Here we report calculated mean nearest-neighbour distance, formation energy and band gap for 9 crystals of space group Fm-3m that contain chlorine. All values come from PBEsol calculations run in Quantum ESPRESSO.

```
crystal     mean nearest-neighbour distance (Å)  formation energy (eV/atom)  band gap (eV)
Na3YCl6                                  2.8123                     -1.9200          3.894
Li6MgCl8                                 2.5122                     -1.8992          6.031
Na6MnCl8                                 2.6656                     -1.7025          2.402
Cs2GePbCl6                               2.8675                     -1.4827          1.195
Cs2WCl6                                  2.6352                     -1.4484          0.000
Rb2WCl6                                  2.6096                     -1.4092          0.000
K2WCl6                                   2.5933                     -1.3802          0.000
Cs2PdCl6                                 2.6070                     -1.2927          1.361
Tl3BiCl6                                 2.9568                     -0.9241          1.363
```

The mean nearest-neighbour distance is largest for Tl3BiCl6 (2.9568 Å) and smallest for Li6MgCl8 (2.5122 Å). In this table, the band gap shows no clear dependence on the mean nearest-neighbour distance. For K2WCl6 2.5933 Å, Rb2WCl6 2.6096 Å, Cs2WCl6 2.6352 Å, which differ only in one element taken further down the same group, each step brings an increase in the mean nearest-neighbour distance.